## Maximum gap near the Fermi level and maximum atomic spin moment of point defects in crystals that contain aluminium, computed values

All maximum gap near the Fermi level and maximum atomic spin moment values for the 9 point defects in crystals that contain aluminium below were calculated in SIESTA 5.4.2 at the LDA level. Each structure entered these calculations after a prior relaxation with PBEsol.

| crystal | crystal structure | defect | max. gap near the Fermi level (eV) | max. spin moment of an atom (μB) |
|---|---|---|---|---|
| Al2In2Sb3As | Pmm2 | Ti-doped, cell of 32 atoms | 0.38 | 0.824 |
| Al2O3 | C2/m | Al vacancy (6-fold site), cell of 29 atoms | 4.69 | 0.514 |
| AlInO3 | P6_3/mmc | Al vacancy, cell of 29 atoms | 2.23 | 0.499 |
| TaNbAl2O8 | Cm | Al vacancy (site 1 of 2), cell of 35 atoms | 3.27 | 0.490 |
| Zn2Al3GaO8 | R-3m | Al vacancy, cell of 27 atoms | 3.07 | 0.464 |
| Al2Ga5InN8 | I-4m2 | Ga vacancy (site 1 of 2), cell of 31 atoms | 1.51 | 0.430 |
| Al3GaO6 | R3 | Ga vacancy, cell of 39 atoms | 4.55 | 0.422 |
| TaAlO4 | C2/m | Cl-doped, cell of 36 atoms | 3.44 | 0.351 |
| Al2CdSe4 | spinel | 3.12% As | 1.17 | 0.258 |

Within this set, knowing the maximum gap near the Fermi level of a crystal says little about its maximum atomic spin moment. The maximum atomic spin moment is largest for Ti-doped Al2In2Sb3As, at 0.824 μB, and smallest for Al2CdSe4 with 3.12% As, at 0.258 μB.